Computed band gap and effective electron mass for a set of crystals that contain aluminium

Using VASP 6.6.1 with r2SCAN, we calculated the band gap and effective electron mass of 8 crystals that contain aluminium. The table summarizes the values.

<table>
<tr><th>crystal</th><th>band gap (eV)</th><th>electron mass (mₑ)</th></tr>
<tr><td>BaHfAl2O6 (I-42m)</td><td>3.9</td><td>1.6</td></tr>
<tr><td>Mg3AlGaO6 (R3m)</td><td>3.8</td><td>0.4</td></tr>
<tr><td>ScAlGa2N4 (Pm)</td><td>3.2</td><td>0.3</td></tr>
<tr><td>Sc3Al3GaBN8 (Pm)</td><td>2.7</td><td>0.3</td></tr>
<tr><td>Al3Ga2InN6 (Cm)</td><td>2.5</td><td>0.2</td></tr>
<tr><td>Al3Sb2P (Imm2)</td><td>1.1</td><td>0.4</td></tr>
<tr><td>Al2Ga2SbAs3 (Pmm2)</td><td>0.8</td><td>0.1</td></tr>
<tr><td>AlIn4BN6 (P3m1)</td><td>0.4</td><td>0.1</td></tr>
</table>

The effective electron mass and the band gap mostly move in the same direction. A crystal with a larger effective electron mass usually also has a larger band gap. Compare Al3Sb2P and ScAlGa2N4: the effective electron mass is larger for Al3Sb2P (0.4 mₑ as opposed to 0.3 mₑ), yet the band gap of Al3Sb2P is smaller, at 1.1 eV against 3.2 eV. The largest band gap in the table belongs to BaHfAl2O6 (3.9 eV), and the smallest belongs to AlIn4BN6 (0.4 eV).